## Titanium-doped crystals: gap between filled and empty levels, substitution energy, distance to the site's neighbours and maximum atomic spin moment

The values in the following table are gap between filled and empty levels, substitution energy, distance to the site's neighbours and maximum atomic spin moment for 8 titanium-doped crystals, all computed with PBE in the unnamed plane-wave code.

| crystal | crystal structure | defect | gap between filled and empty levels (eV) | substitution energy (eV) | mean distance to neighbours (Å) | max. spin moment of an atom (μB) |
|---|---|---|---|---|---|---|
| AlTlAsP | R3m | Ti-doped, cell of 32 atoms | 0.00 | -1.2 | 2.4537 | 0.50 |
| V2ZnO6 | C2 | Ti-doped, cell of 36 atoms | 0.07 | 0.6 | 1.7821 | 0.30 |
| Sc2Si2O7 | C2/m | Ti-doped, cell of 55 atoms | 0.50 | 2.4 | 2.0945 | 0.69 |
| V2MoO8 | – | Ti-doped, sheet, cell of 33 atoms | 0.14 | 0.7 | 1.9272 | 0.29 |
| Na3VO4 | I-42m | Ti-doped, cell of 32 atoms | 0.04 | 1.6 | 1.8274 | 0.19 |
| Na3ScCl6 | P2_1/c | Ti-doped, cell of 40 atoms | 0.29 | 2.3 | 2.4491 | 0.80 |
| Y2Si2O7 | C2/m | Ti-doped, cell of 44 atoms | 0.42 | 3.0 | 2.1136 | 0.72 |
| Al2AsP | P-4m2 | Ti-doped, cell of 32 atoms | 0.00 | 0.9 | 2.4469 | 0.68 |

There is a tendency for gap between filled and empty levels and substitution energy to go up together, with some exceptions. Compare Ti-doped V2ZnO6 and Ti-doped Al2AsP: gap between filled and empty levels 0.07 eV and 0.00 eV, substitution energy 0.6 eV and 0.9 eV. Here the crystal with the larger gap between filled and empty levels has the lower substitution energy, against the trend. All defects are taken as neutral. Their energies refer to atoms exchanged with the pure elements.